Band gap, electron affinity and ionisation energy in a set of films with (11-20) faces

The table below lists the band gap, electron affinity and ionisation energy of 20 films with (11-20) faces, all of which were calculated with HSE06+D3(BJ) in VASP. The geometries were not relaxed as part of these calculations, but had been relaxed beforehand with PBEsol.

```
crystal,crystal structure,film,band gap (eV),electron affinity (eV),ionisation energy (eV)
GaInAsP(11-20),P3m1,8.1 Å,2.1,3.48,5.59
Al2PN(11-20),R3m,10.3 Å,1.6,3.75,5.33
In2B2SbP3(11-20),–,"7 Å, Sb at the surface",1.0,4.05,5.03
CdZnS2(11-20),P3m1,3.9 Å,3.8,3.12,6.91
Al4C3(11-20),R-3m,8.3 Å,1.7,3.54,5.22
GaInSbP(11-20),R3m,6.4 Å,0.8,4.43,5.25
LiInTe2(11-20),P3m1,6.8 Å,2.0,3.95,5.97
Ga3AlAs4(11-20),P3m1,8.0 Å,2.1,3.60,5.68
AlGaSbP(11-20),P3m1,8.2 Å,1.8,3.59,5.44
AlGaPN(11-20),P3m1,5.2 Å,2.0,3.96,5.94
Cd2HgSeS2(11-20),P3m1,8.4 Å,2.1,4.18,6.32
HgCdTe2(11-20),P3m1,9.2 Å,1.9,3.77,5.66
SrCaO2(11-20),P-6m2,8.5 Å,1.9,1.26,3.17
InN(11-20),wurtzite,7.1 Å,1.3,4.62,5.89
Li2Ag2BrCl3(11-20),R3m,9.5 Å,3.8,3.41,7.17
MgO(11-20),wurtzite,6.6 Å,4.6,2.21,6.77
Zn2Si2BiSb2As(11-20),–,"8 Å, Bi at the surface",0.6,4.15,4.73
AlTlAsP(11-20),P3m1,4.1 Å,2.4,3.56,5.92
GaInSb2(11-20),R3m,8.9 Å,1.2,3.66,4.91
ZnSe(11-20),wurtzite,11.9 Å,3.1,3.33,6.38
```

The two ends of the range of band gap are MgO(11-20), with the largest band gap of 4.6 eV, and Zn2Si2BiSb2As(11-20), with the smallest band gap of 0.6 eV. There is a tendency in the table for a larger band gap to go together with a higher ionisation energy, even if not every crystal fits it. When SrCaO2(11-20) and GaInSbP(11-20) are compared, the tendency is reversed: SrCaO2(11-20) has the larger band gap, 1.9 eV against 0.8 eV, yet its ionisation energy is lower, 3.17 eV against 5.25 eV. If the table is split into the 5 crystals that contain antimony and the others, the mean band gap is 1.1 eV for the first group and 2.4 eV for the second.